This table contains elastic constant C13, minimum optical phonon frequency and bulk modulus of 8 crystals that contain tantalum, computed at the PET-MAD-S 1.6 level with UPET.

```
crystal            C13 (GPa)  min. optical phonon at Γ (cm⁻¹)  bulk modulus (GPa)
ScTaP2 (P6_3/mmc)      101.0                            75.59               135.6
TaNb4N5 (I4/m)         116.8                            92.08               266.1
Ta3VC2 (P3m1)          144.3                            54.14               231.2
Zr2Ta (P3m1)            73.6                            24.27               105.3
LiTa2SbN4 (I-4m2)       58.7                           100.89               206.9
TiTaNbC3 (P3m1)        156.0                           103.36               236.9
TaSi2Ge2C (P3m1)        84.8                            66.08               118.0
TaAlC2 (R-3m)          111.5                           173.19               252.3
```

In general, the bulk modulus is higher where the elastic constant C13 is higher. One exception is given by Ta3VC2 and TaAlC2, with values of elastic constant C13 of 144.3 GPa and 111.5 GPa and values of bulk modulus of 231.2 GPa and 252.3 GPa. Here the crystal with the higher elastic constant C13, Ta3VC2, has the lower bulk modulus.

The mean elastic constant C13 is 124.2 GPa for the 4 crystals that contain carbon and 87.5 GPa for all others. At the top of the range in elastic constant C13 stands TiTaNbC3 with 156.0 GPa. At the bottom stands LiTa2SbN4 with 58.7 GPa.